Crystals of space group I-4m2 that contain phosphorus: minimum direct gap, density and lattice parameter a

For 11 crystals of space group I-4m2 that contain phosphorus, the minimum direct gap, density and lattice parameter a were calculated with r2SCAN in the unnamed plane-wave code, and the results are collected below.

| crystal | minimum direct gap (eV) | density (g/cm³) | a (Å) |
|---|---|---|---|
| AlGa4P5 | 1.853 | 3.8 | 3.86 |
| AlGa2P3 | 2.079 | 3.5 | 3.86 |
| Al2CuPSe2 | 1.339 | 4.0 | 3.90 |
| Ga2CuPSe2 | 0.563 | 5.1 | 3.90 |
| AlGa4As3P2 | 1.715 | 4.5 | 3.95 |
| Ga3In2P5 | 1.501 | 4.4 | 3.97 |
| GaIn2As2P | 0.510 | 5.2 | 4.16 |
| AlIn4As3P2 | 0.857 | 4.9 | 4.20 |
| In5As2P3 | 0.616 | 5.1 | 4.23 |
| In3SbP2 | 0.317 | 5.1 | 4.35 |
| Y2CuPSe2 | 1.392 | 4.2 | 4.38 |

The minimum direct gap ranges from 0.317 eV for In3SbP2 up to 2.079 eV for AlGa2P3. Crystals with a higher density tend to have a smaller minimum direct gap. One exception is AlGa4As3P2, which has a higher density than Al2CuPSe2 (4.5 g/cm³ against 4.0 g/cm³) but a larger minimum direct gap (1.715 eV against 1.339 eV). A mean minimum direct gap of 1.569 eV belongs to the 5 crystals that contain aluminium, and one of 0.817 eV to all the others.